The table lists the elastic constant C12 and volume per atom of 13 crystals of space group P3m1, calculated with SevenNet-0+D3(BJ) in SevenNet.

| crystal | C12 (GPa) | volume per atom (Å³) |
|---|---|---|
| YScGaN3 | 167.15 | 11.747 |
| Mg4TeSe3 | 39.39 | 27.512 |
| ZrTiSe2S2 | 38.06 | 20.947 |
| BaInAs | 28.80 | 31.925 |
| Bi2TeSe | 31.53 | 31.439 |
| Ga7InS8 | 37.51 | 21.935 |
| Ga2In2Se3S | 30.60 | 26.406 |
| LaLuY2O6 | 147.07 | 13.919 |
| Ga4Te2SeS | 25.57 | 26.190 |
| YScInN3 | 115.34 | 12.681 |
| Bi4Sb2Te5Se | 29.59 | 32.275 |
| MgZn2CdO4 | 96.79 | 13.130 |
| LaNdO3 | 124.59 | 15.787 |

Elastic constant C12 and volume per atom tend to move in opposite directions, a higher elastic constant C12 mostly paired with a smaller volume per atom. Compare Bi2TeSe with Ga4Te2SeS: elastic constant C12 31.53 GPa against 25.57 GPa, volume per atom 31.439 Å³ against 26.190 Å³. The elastic constant C12 of Bi2TeSe is higher, and still its volume per atom is larger. At 32.275 Å³, the volume per atom of Bi4Sb2Te5Se is the largest in the table. At 11.747 Å³, that of YScGaN3 is the smallest.